The table lists surface energy and mean nearest-neighbour distance for 18 films that contain silicon. All values were calculated with MACE-MPA-0 in MACE 0.3.16.

```
crystal,crystal structure,film,surface energy (J/m²),mean nearest-neighbour distance (Å)
SiGeO4(010),P2_1/c,6.6 Å,0.963,1.78
NiPtSi2(010),Pmc2_1,5.8 Å,1.772,2.30
CoSi(001),P2_13,6.7 Å,1.982,2.30
Pd2SiGe(100),Pmn2_1,3.5 Å,0.931,2.34
HfCoNiSi2(100),I-4m2,7.5 Å,2.174,2.34
Rh3Si2(0001),P-3m1,5.0 Å,1.811,2.40
TiSi2(001),Cmcm,3.6 Å,1.679,2.44
Ru2Si(001),Pnma,11.1 Å,2.376,2.44
Mn2NiSi(100),I-4m2,5.4 Å,2.130,2.44
LaFeSi(100),P4/nmm,6.1 Å,1.091,2.46
TiWSi4(110),F222,8.1 Å,2.389,2.49
RuSi(110),CsCl type,12.5 Å,1.675,2.50
Sc2Pt3Si2(010),Pbam,4.3 Å,1.540,2.52
ZrTiSi2(010),P2_1/m,3.7 Å,1.811,2.52
WMoSi4(100),Cmmm,6.8 Å,2.068,2.54
ZrTa2Si6(001),C222,20.1 Å,1.988,2.60
Y2AlSi2(100),Immm,8.1 Å,1.327,2.68
YAgSi(10-10),P-62m,12.0 Å,1.456,2.78
```

TiWSi4(110) has the highest surface energy, at 2.389 J/m². Pd2SiGe(100) has the lowest, at 0.931 J/m². In this table, mean nearest-neighbour distance and surface energy show no clear relation. The mean nearest-neighbour distance of Ru2Si(001) is 2.44 Å. For LaFeSi(100), it is 2.46 Å, nearly the same. But the surface energy values are 2.376 J/m² and 1.091 J/m².